This table collects calculated electron affinity and mean nearest-neighbour distance for 10 sheets that contain tin. The calculations were carried out in SIESTA with optB88-vdW.

| crystal | form | electron affinity (eV) | mean nearest-neighbour distance (Å) |
|---|---|---|---|
| SnO | 3 layers | 3.217 | 2.1915 |
| Pt2SnS6 | 2 layers | 4.965 | 2.4535 |
| SnSe2 | single layer | 5.543 | 2.7771 |
| SnS2 | single layer | 5.630 | 2.6342 |
| Zr2HfSnO8 | single layer | 5.707 | 2.1194 |
| ZrSnO4 | single layer | 5.890 | 2.1297 |
| ZrSnN2Cl2 | 2 layers | 6.188 | 2.3496 |
| HfSn2Se6 | single layer | 6.217 | 2.7382 |
| ZrSnS4 | 2 layers | 6.565 | 2.5917 |
| SnO2 | 3 layers | 6.631 | 2.1435 |

In this table there is no clear relationship between the mean nearest-neighbour distance and the electron affinity.